Crystals of space group C2/m that contain carbon: calculated volume per atom and longitudinal speed of sound

Here we look at 14 crystals of space group C2/m that contain carbon. Their volume per atom and longitudinal speed of sound, given in the table, come from calculations with PET-MAD-S 1.6 carried out in UPET.

```
crystal    volume per atom (Å³)  longitudinal speed of sound (km/s)
Ti2VCN2                    9.43                                9.34
Ti2WMoC4                  10.21                                7.31
TiNbCN                    10.52                                8.44
Ta3Al2C5                  10.53                                7.21
MgZn2C3N6                 10.66                                6.79
TaMoC2                    10.78                                6.22
TaNbC2                    11.21                                6.14
HfNb2MoC4                 11.25                                7.24
HfTa4C5                   11.33                                5.59
ZrTa6C7                   11.36                                5.83
HfTaC2                    11.72                                5.73
Hf4Ta3C7                  11.81                                5.74
Hf5CN4                    11.82                                5.57
Hf3C2N                    12.22                                5.88
```

Of all the crystals in the table, Hf3C2N has the largest volume per atom, 12.22 Å³, and Ti2VCN2 the smallest, 9.43 Å³. Broadly speaking, the crystals with a higher longitudinal speed of sound are those with a smaller volume per atom, though the link is a tendency rather than a rule.

One exception is Hf3C2N compared with HfTa4C5. Its longitudinal speed of sound of 5.88 km/s exceeds the 5.59 km/s of HfTa4C5, while its volume per atom of 12.22 Å³ is larger than the 11.33 Å³ of HfTa4C5. Averaging the volume per atom over the 3 crystals that contain titanium gives 10.05 Å³, compared with 11.34 Å³ for the rest.